Density, extinction coefficient at 589 nm and mean nearest-neighbour distance of crystals that contain silver

Here 13 crystals that contain silver appear with their density, extinction coefficient at 589 nm and mean nearest-neighbour distance, each computed with PBEsol using VASP.

| crystal | structure | density (g/cm³) | extinction coefficient at 589 nm | mean nearest-neighbour distance (Å) |
|---|---|---|---|---|
| TaAg | CsCl type | 13.915 | 3.11 | 2.82 |
| AgRu | P4/mmm | 11.611 | 4.69 | 2.62 |
| CoAg | P4/mmm | 10.136 | 3.36 | 2.64 |
| Ag3Sn | Imm2 | 10.024 | 4.60 | 2.88 |
| In8AgAu | C222 | 8.353 | 5.66 | 2.83 |
| Ag4TeSeS4 | Cm | 6.706 | 3.04 | 2.61 |
| GaCd2AgO4 | I-4 | 6.527 | 0.51 | 2.00 |
| Ag2HgSnSe2S2 | C2 | 6.144 | 1.02 | 2.51 |
| Sc2AlAg3O6 | C2/m | 5.869 | 0.00 | 1.99 |
| ScAg2SbS4 | P2/m | 5.459 | 2.05 | 2.65 |
| MgAg2SnSe4 | I-4 | 5.242 | 0.90 | 2.58 |
| Ga4InAg3S8 | P4/m | 5.009 | 0.59 | 2.40 |
| AlAgS2 | Amm2 | 3.955 | 0.25 | 2.30 |

The extinction coefficient at 589 nm peaks at 5.66 for In8AgAu and bottoms out at 0.00 for Sc2AlAg3O6. In most pairs of crystals, the one with the higher extinction coefficient at 589 nm also has the larger mean nearest-neighbour distance. AgRu and TaAg go against this tendency: AgRu has the higher extinction coefficient at 589 nm (4.69 against 3.11), yet its mean nearest-neighbour distance is smaller (2.62 Å against 2.82 Å).